# Crystals that contain fluorine: formation energy and band gap

Calculated formation energy and band gap for 10 crystals that contain fluorine. Method: PBEsol. Code: Quantum ESPRESSO. The mean atomic mass column comes from the formula, not from the calculations.

| crystal | structure | formation energy (eV/atom) | mean atomic mass (u) | band gap (eV) |
|---|---|---|---|---|
| Co2NF | C2/m | -0.354 | 37.72 | 0.0 |
| Mg2MoC2F | P-6m2 | -0.626 | 31.26 | 0.0 |
| Li2NF | P-6m2 | -1.609 | 11.72 | 0.0 |
| NaAgH2F4 | C2/m | -1.814 | 26.11 | 2.4 |
| CsMoF3 | cubic perovskite | -1.863 | 57.17 | 0.0 |
| CsKClF | P4/mmm | -2.227 | 56.61 | 4.4 |
| Rb2NiF6 | Fm-3m | -2.245 | 38.18 | 1.8 |
| PbF2 | fluorite | -2.383 | 81.73 | 4.3 |
| LiBF4 | P-43m | -2.919 | 15.62 | 8.5 |
| LaSF | P4/nmm | -3.159 | 63.32 | 1.3 |

Crystals with a larger band gap mostly have a lower formation energy. Not without exceptions. CsKClF is an exception with respect to LaSF. Its band gap is larger (4.4 eV against 1.3 eV), but its formation energy is higher (-2.227 eV/atom against -3.159 eV/atom). Band gaps here come from PBEsol. They are usually smaller than measured values.